We calculated densities of states near the Fermi level for 7 crystals of three elements with vdW-DF3-opt2, using Quantum ESPRESSO, and put the results in the table below. The geometries come from an earlier relaxation with r2SCAN. The mean atomic mass is fixed by the formula alone and isn't an output of the calculations.

| crystal | structure | mean atomic mass (u) | DOS within 0.2 eV of the Fermi level (states/eV per atom) |
|---|---|---|---|
| NbPdSi | P-62m | 75.8 | 0.852 |
| TaPdSi | P-62m | 105.2 | 0.799 |
| Al4GaIr5 | P4/mmm | 113.9 | 0.306 |
| Ti3WSi4 | Pmm2 | 55.0 | 0.510 |
| InWO4 | Cmmm | 60.4 | 0.215 |
| Ti3MoSi4 | Pmm2 | 44.0 | 0.521 |
| Ti3NbSi4 | Pmm2 | 43.6 | 0.508 |

Of all the crystals listed, NbPdSi comes out with the highest density of states near the Fermi level, 0.852 states/eV per atom, while InWO4 has the lowest, 0.215 states/eV per atom. There's no obvious trend connecting mean atomic mass with density of states near the Fermi level in these data.